## Results for films with (11-20) faces: surface energy and mean nearest-neighbour distance

The table below lists 7 films with (11-20) faces with their surface energy and mean nearest-neighbour distance. All values were calculated with MACE-MPA-0 in MACE.

```
crystal,crystal structure,film,surface energy (J/m²),mean nearest-neighbour distance (Å)
MoP(11-20),WC type,8.1 Å,2.3,2.399
Al2NiAg(11-20),R-3m,7.0 Å,1.1,2.507
SrTiNi2Sb2(11-20),R3m,4.3 Å,1.0,2.477
Ca2N(11-20),R-3m,5.4 Å,0.8,2.242
MnBi(11-20),NiAs type,4.3 Å,0.6,2.799
ZnS(11-20),wurtzite,5.8 Å,0.4,2.300
Ba2N(11-20),R-3m,7.9 Å,0.2,2.541
```

The highest surface energy in the table belongs to MoP(11-20), with 2.3 J/m², and the lowest to Ba2N(11-20), with 0.2 J/m². There is no clear connection between the mean nearest-neighbour distance and the surface energy of these crystals.